Table of band gaps for crystals of three elements

The following band gaps of 17 crystals of three elements come from calculations I ran in ABINIT 10.8.3 with G0W0@PBE. I took the structures from an earlier relaxation at the PBE level. The mean atomic mass needs no calculation. I derived it from the formula of each crystal.

| crystal | structure | mean atomic mass (u) | band gap (eV) |
|---|---|---|---|
| SiGeO4 | Cmmm | 27 | 4.717 |
| TiGeO4 | Cmmm | 31 | 2.629 |
| KBrO3 | R3m | 33 | 6.699 |
| AgNO3 | R3m | 34 | 4.347 |
| KNbO3 | R3m | 36 | 3.844 |
| SrTiO3 | Amm2 | 37 | 3.610 |
| InHF2 | P4/mmm | 38 | 3.169 |
| InAlN2 | P-6m2 | 42 | 1.274 |
| ZrSnO4 | Cmmm | 46 | 3.415 |
| KNaSe | half-Heusler | 47 | 3.346 |
| YTaO4 | P-4m2 | 56 | 3.837 |
| SrMg2As2 | P-3m1 | 57 | 2.061 |
| TaBiO4 | Cmmm | 76 | 2.803 |
| ZnHgS2 | P3m1 | 83 | 0.907 |
| In2BrCl | P4/mmm | 86 | 2.016 |
| ZrHfSe4 | P-4m2 | 98 | 0.765 |
| Cd2TeSe | P3m1 | 108 | 0.762 |

- I see a general tendency for the band gap to decrease as the mean atomic mass increases.
- The tendency does not hold for YTaO4 and TiGeO4. Although YTaO4 has the higher mean atomic mass, 56 u compared with 31 u, its band gap of 3.837 eV is larger than the 2.629 eV of TiGeO4.
- TaBiO4 and InAlN2 likewise go against the tendency. Although TaBiO4 has the higher mean atomic mass of the two, at 76 u versus 42 u for InAlN2, its band gap of 2.803 eV is larger than that of InAlN2, which is 1.274 eV.
- Taking only the 9 crystals that contain oxygen, the mean band gap is 3.989 eV, compared with 1.788 eV for all other entries.
- I find the largest value of band gap for KBrO3, 6.699 eV, and the smallest for Cd2TeSe, 0.762 eV.